We calculate the density of states near the Fermi level and maximum atomic spin moment of 10 crystals of space group R-3m with LDA in FLEUR, and the table below gives the results. All structures have already been relaxed with PBEsol, and we use them as they are.

| crystal | DOS within 0.2 eV of the Fermi level (states/eV per atom) | max. spin moment of an atom (μB) |
|---|---|---|
| MnAl2CoPt4 | 1.0 | 3.542 |
| FePd | 0.9 | 2.788 |
| FePt | 0.8 | 2.778 |
| Co2Ni2Pd | 1.3 | 1.729 |
| NaVS2 | 1.1 | 1.692 |
| Co3Au3Sn2 | 1.0 | 1.523 |
| CoCu4Pt | 1.2 | 1.353 |
| HfVO4 | 0.5 | 0.961 |
| Mg3Cu2O5 | 1.2 | 0.000 |
| Ti2VMn4W | 0.6 | 0.000 |

Among the crystals that contain platinum, 3 in all, the mean maximum atomic spin moment is 2.558 μB. For the rest it is 1.242 μB. Sorting by density of states near the Fermi level leaves the maximum atomic spin moment without a clear pattern.